### Calculated density and Fermi velocity of crystals of space group R-3m that contain silicon

For 9 crystals of space group R-3m that contain silicon we compute the density and Fermi velocity with r2SCAN, using GPAW, and collect the results in the table below.

```
crystal  density (g/cm³)  mean Fermi velocity (×10⁵ m/s)
TiVSi2              4.16                           2.926
TiSiN2              5.03                           3.999
Si3Ge               2.93                           8.771
NbWSi2              8.48                           5.006
TaWSi2             10.73                           4.865
NbMoSi2             6.27                           4.079
SiSn                4.50                           4.488
TaMoSi2             8.51                           3.902
TaNbSi2             8.08                           5.239
```

We find no clear connection between the density and the Fermi velocity of these crystals. For the density, TaWSi2 marks the upper end of the table at 10.73 g/cm³, and Si3Ge marks the lower end at 2.93 g/cm³.